## Crystals that contain hafnium: densities of states near the Fermi level

This entry lists 9 crystals that contain hafnium together with their densities of states near the Fermi level, which I obtained from PBE calculations in SIESTA 5.4.2. Before these calculations I relaxed the structures with PBEsol. Mean atomic masses follow from the formulas and are given here only for comparison.

| crystal | structure | DOS within 0.2 eV of the Fermi level (states/eV per atom) | mean atomic mass (u) |
|---|---|---|---|
| ZrHfAlN3 | I4mm | 0.189 | 56.5 |
| Zr3HfC2N2 | Pmm2 | 0.195 | 63.0 |
| HfNb2CN2 | I4/mmm | 0.421 | 67.4 |
| HfTi2IrSi4 | Pm | 0.490 | 72.3 |
| Hf2Ti2Si3Ge | Pm | 0.317 | 76.2 |
| HfWN2 | P3m1 | 0.252 | 97.6 |
| Hf6Ga2Fe | P-62m | 1.033 | 140.7 |
| HfTa2CrW2 | C2/m | 0.457 | 160.0 |
| HfAu2 | I4/mmm | 0.497 | 190.8 |

In this set the density of states near the Fermi level is lowest for ZrHfAlN3 (0.189 states/eV per atom) and highest for Hf6Ga2Fe (1.033 states/eV per atom). I see the mean atomic mass and the density of states near the Fermi level rising together in most cases: a crystal with a higher mean atomic mass usually has a higher density of states near the Fermi level. Compare HfWN2 with HfNb2CN2: the first has the higher mean atomic mass (97.6 u against 67.4 u) and still the lower density of states near the Fermi level (0.252 states/eV per atom against 0.421 states/eV per atom).